# Minimum optical phonon frequency, maximum zone-centre phonon frequency without LO shift, formation energy and mean nearest-neighbour distance of crystals of space group P4/mmm that contain nickel, computed values

The table below lists the minimum optical phonon frequency, maximum zone-centre phonon frequency without LO shift, formation energy and mean nearest-neighbour distance of 11 crystals of space group P4/mmm that contain nickel, all calculated with PBE in GPAW 26.7.0.

```
crystal,min. optical phonon at Γ (cm⁻¹),"max. phonon at Γ, no LO shift (cm⁻¹)",formation energy (eV/atom),mean nearest-neighbour distance (Å)
Al2NiCu,143,347.1,-0.444,2.527
CoNiSi4,173,410.6,-0.440,2.326
TaNi2Ru,137,252.6,-0.322,2.628
Zn2GaNi3,107,235.8,-0.292,2.510
ZnNi,210,250.0,-0.252,2.522
Al5Ni,70,306.1,-0.208,2.667
Ni2HgSi,60,312.6,-0.199,2.503
FeNi,204,289.5,-0.070,2.518
Fe3Co2Ni,137,268.4,-0.020,2.465
Fe2CoNi,174,251.9,0.006,2.471
NiRu,177,229.7,0.158,2.596
```

No evident connection between the mean nearest-neighbour distance and the maximum zone-centre phonon frequency without LO shift emerges from these data. Although the mean nearest-neighbour distance of Al2NiCu (2.527 Å) is almost equal to that of ZnNi (2.522 Å), their maximum zone-centre phonon frequencies without LO shift differ markedly, at 347.1 cm⁻¹ and 250.0 cm⁻¹. Among the entries, Al5Ni has the largest mean nearest-neighbour distance at 2.667 Å, while CoNiSi4 has the smallest, at 2.326 Å.